# Crystals that contain silver and their bulk modulus, c-axis product of resistivity and mean free path and Debye temperature

For 12 crystals that contain silver, we calculated the bulk modulus, c-axis product of resistivity and mean free path and Debye temperature with PBEsol, running the unnamed code. Here is what came out.

| crystal | structure | bulk modulus (GPa) | c-axis product of resistivity and mean free path (×10⁻¹⁶ Ω m²) | elastic Debye temperature (K) |
|---|---|---|---|---|
| NiAgIr2 | P4/mmm | 260 | 5.792 | 334.71 |
| NiAgRu2 | P4/mmm | 241 | 7.170 | 387.96 |
| Cu2AgRh | P4/mmm | 180 | 8.169 | 286.46 |
| Cu2AgPt | P4mm | 176 | 11.013 | 274.01 |
| NiCu2Ag | P4mm | 164 | 9.604 | 314.31 |
| TaAlCuAg | P4mm | 156 | 21.676 | 348.89 |
| TiTaAg2 | P-6m2 | 145 | 14.740 | 266.06 |
| CuAg | WC type | 136 | 8.251 | 283.92 |
| LaAg3B2 | P6/mmm | 129 | 8.199 | 339.53 |
| In2Ni3Ag | P-6m2 | 122 | 11.197 | 307.86 |
| AlAg | R-3m | 104 | 11.795 | 261.23 |
| AlAg | P-3m1 | 101 | 16.120 | 260.07 |

Where the bulk modulus is higher, the c-axis product of resistivity and mean free path is usually smaller. A case that breaks the pattern is TaAlCuAg next to In2Ni3Ag. Its bulk modulus is higher, 156 GPa compared with 122 GPa, and still its c-axis product of resistivity and mean free path is larger, 21.676 ×10⁻¹⁶ Ω m² compared with 11.197 ×10⁻¹⁶ Ω m².